## Calculated bulk modulus and volume per atom across crystals that contain palladium

For 9 crystals that contain palladium, we calculated bulk modulus and volume per atom with MACE-MPA-0 as implemented in MACE 0.3.16, and the results are collected below. The formula alone gives the mean atomic mass, so that column does not depend on the calculations.

| crystal | mean atomic mass (u) | bulk modulus (GPa) | volume per atom (Å³) |
|---|---|---|---|
| CoNiPd2Ge4 (Pm) | 78 | 125 | 14.92 |
| NiPd (P4mm) | 83 | 177 | 13.26 |
| Pd3Ru3Si2Ge (P-6) | 83 | 186 | 14.25 |
| Pd2PtIrSi4 (Pm) | 89 | 168 | 14.87 |
| Ni3Pd3Sb2 (I-4m2) | 92 | 141 | 14.86 |
| Cu3Pd3Sb2 (I-4m2) | 94 | 114 | 15.67 |
| Pd3PtSe8 (R-3) | 96 | 72 | 20.28 |
| PdPtGe2 (Pmc2_1) | 112 | 128 | 16.64 |
| MnFePdPt5 (Amm2) | 149 | 225 | 15.09 |

Of all entries, MnFePdPt5 has the highest bulk modulus, at 225 GPa, and Pd3PtSe8 the lowest, at 72 GPa. There is a clear tendency in the table for a larger volume per atom to come with a lower bulk modulus. The tendency does not hold for MnFePdPt5 compared with Ni3Pd3Sb2. Although the volume per atom of MnFePdPt5 is larger, at 15.09 Å³ against 14.86 Å³, its bulk modulus of 225 GPa is higher than the 141 GPa of Ni3Pd3Sb2.